For 9 crystals of space group P2 that contain chlorine, the table gives the volume per atom, lattice parameter b and lattice parameter c as calculated with PBE+D3(BJ) in GPAW.

\begin{tabular}{lrrr}
\hline
crystal & volume per atom (Å³) & b (Å) & c (Å) \\
\hline
TaAlCl8 & 27.654 & 8.09 & 6.03 \\
TaGaCl8 & 27.611 & 8.04 & 6.03 \\
ZrHfBr4Cl4 & 29.965 & 7.64 & 6.44 \\
TaBiCl8 & 29.091 & 7.62 & 6.50 \\
TaSbCl8 & 28.629 & 7.44 & 6.56 \\
YTaCl8 & 27.572 & 7.40 & 6.23 \\
ZrHfCl8 & 27.261 & 7.37 & 6.31 \\
ZrTiCl8 & 25.931 & 7.28 & 6.19 \\
ScTaCl8 & 25.968 & 7.25 & 6.19 \\
\hline
\end{tabular}

Of all entries, ZrHfBr4Cl4 has the largest volume per atom (29.965 Å³) and ZrTiCl8 the smallest volume per atom (25.931 Å³). Lattice parameter b and volume per atom mostly rise together: a larger lattice parameter b usually means a larger volume per atom. Not all crystals follow this. TaAlCl8 has a larger lattice parameter b than ZrHfBr4Cl4 (8.09 Å against 7.64 Å) but a smaller volume per atom (27.654 Å³ against 29.965 Å³).